The table gives calculated volume per atom and density for 14 crystals that contain titanium. The calculations were done in the chgnet package at the CHGNet 0.3.0+D3(BJ) level. Only the mean atomic mass is not a calculated result here. It follows from the formula alone.

```
crystal      structure  volume per atom (Å³)  density (g/cm³)  mean atomic mass (u)
Rb4TiPtBr12      P-3m1                  30.6              4.7                    86
ZrTiCl8             P2                  24.9              2.8                    42
TiO2             Fd-3m                  24.6              1.8                    27
TiGeN2O             Cc                  15.0              3.6                    33
LuTiClO3          C2/m                  14.3              5.9                    51
Ba2TiSnO6        Fm-3m                  13.6              6.5                    54
BaTiO3             R3m                  13.1              5.9                    47
BaTiO3            P4mm                  13.1              5.9                    47
Sr2TiSnO6       P4/mmm                  12.9              5.7                    44
La4Ti3O12          R-3                  12.2              6.4                    47
Ce2TiO6          P-3m1                  12.0              6.5                    47
SrCaTi2O6         Cmcm                  11.6              4.6                    32
HfTi3O8           C2/m                  11.0              5.7                    38
ZrHf2TiO8          I-4                  11.0              7.9                    52
```

The density ranges from 1.8 g/cm³ for TiO2 up to 7.9 g/cm³ for ZrHf2TiO8. When we compare the mean atomic mass with the density, we see that a higher mean atomic mass usually comes with a higher density. One case that goes against this is Rb4TiPtBr12 compared with La4Ti3O12. With a mean atomic mass of 86 u against 47 u, Rb4TiPtBr12 has the higher mean atomic mass, but its density of 4.7 g/cm³ is lower than the 6.4 g/cm³ of La4Ti3O12. Density is the mean atomic mass over the volume per atom. For Rb4TiPtBr12 the atoms are heavier than for La4Ti3O12, but they also take up more room (30.6 Å³ against 12.2 Å³), and this is why Rb4TiPtBr12 ends up less dense.